## The lattice parameter a and density of crystals of the Cu3Au type

The table below lists the lattice parameter a and density of 10 crystals of the Cu3Au type, as calculated with PBE in VASP.

| crystal | a (Å) | density (g/cm³) |
|---|---|---|
| CsLi3 | 5.12 | 1.91 |
| Ca3Si | 4.84 | 2.18 |
| NaS3 | 4.13 | 2.80 |
| Ba3Zn | 5.73 | 4.21 |
| Ti3Br | 4.09 | 5.45 |
| MoAs3 | 4.13 | 7.58 |
| Cr3Cd | 3.79 | 8.19 |
| PtSn3 | 4.54 | 9.81 |
| Cu3Pt | 3.73 | 12.37 |
| CuW3 | 3.93 | 16.86 |

A lower density was usually found in the crystals whose lattice parameter a was larger. This tendency did not hold for PtSn3 and Ti3Br. Although PtSn3 had the larger lattice parameter a (4.54 Å against 4.09 Å), its density of 9.81 g/cm³ was higher than the 5.45 g/cm³ of Ti3Br. The highest density in the table was that of CuW3 (16.86 g/cm³), and the lowest was that of CsLi3 (1.91 g/cm³).